# Table of longitudinal speed of sound, elastic constant C12 and density for crystals of two elements

For 12 crystals of two elements, longitudinal speed of sound, elastic constant C12 and density were calculated with SevenNet-l3i5+D3(BJ) using SevenNet 0.13.0. The results are listed below.

| crystal | structure | longitudinal speed of sound (km/s) | C12 (GPa) | density (g/cm³) |
|---|---|---|---|---|
| CdS | P6_3mc | 3.97 | 52.62 | 4.748 |
| Mg3Sb2 | P-3m1 | 4.02 | 43.82 | 4.123 |
| SiC | wurtzite | 10.93 | 161.76 | 3.238 |
| ZnO | wurtzite | 5.80 | 121.23 | 5.560 |
| CdSe | wurtzite | 3.43 | 44.13 | 5.520 |
| Mg3Bi2 | P-3m1 | 3.17 | 43.39 | 5.921 |
| ZnS | P6_3mc | 5.27 | 62.06 | 4.147 |
| AlAs | wurtzite | 5.51 | 57.53 | 3.717 |
| Mg3As2 | P-3m1 | 5.04 | 56.67 | 3.602 |
| SrSe | rock salt | 4.08 | 19.57 | 4.600 |
| GaN | zinc blende | 7.02 | 146.65 | 6.031 |
| MgS | P6_3mc | 6.37 | 51.23 | 2.097 |

SiC has the highest elastic constant C12, 161.76 GPa, and SrSe the lowest, 19.57 GPa. Elastic constant C12 generally follows longitudinal speed of sound: crystals whose longitudinal speed of sound is higher mostly have a higher elastic constant C12. Compare SrSe and CdSe: SrSe has the higher longitudinal speed of sound (4.08 km/s, 3.43 km/s), yet its elastic constant C12 of 19.57 GPa is lower than that of CdSe, 44.13 GPa. Elastic constant C12 decreases steadily down the group: Mg3As2 56.67 GPa, Mg3Sb2 43.82 GPa, Mg3Bi2 43.39 GPa.